The table below lists 13 crystals that contain sulfur with their mean nearest-neighbour distance and formation energy, all calculated with PET-MAD-S 1.6 in UPET 0.3.1.

```
crystal,structure,mean nearest-neighbour distance (Å),formation energy (eV/atom)
Cu2AuAsS4,P-42m,2.314,-0.1410
Cu2GePbS4,I-4,2.352,-0.3794
Pb10Te5SeS4,Cmmm,3.030,-0.5601
SnPb2S3,Immm,2.946,-0.6089
Cd6Te3SeS2,Cm,2.645,-0.6696
Na2LiSb3S6,P2/m,2.652,-0.7081
Zn6Te3SeS2,P31m,2.438,-0.7163
AlAgS2,P3m1,2.413,-0.8612
Zn2CdSeS2,P3m1,2.401,-0.8863
ZrHfSi2S8,P422,2.255,-1.0734
Mg3Cd3TeSe2S3,P31m,2.525,-1.1029
MgZnS2,P4/mmm,2.563,-1.1988
Ba2SrSc2S6,I4mm,2.621,-2.3433
```

We find no clear connection between the formation energy and the mean nearest-neighbour distance in these crystals. Among these crystals, Pb10Te5SeS4 has the largest mean nearest-neighbour distance, at 3.030 Å, and ZrHfSi2S8 the smallest mean nearest-neighbour distance, at 2.255 Å.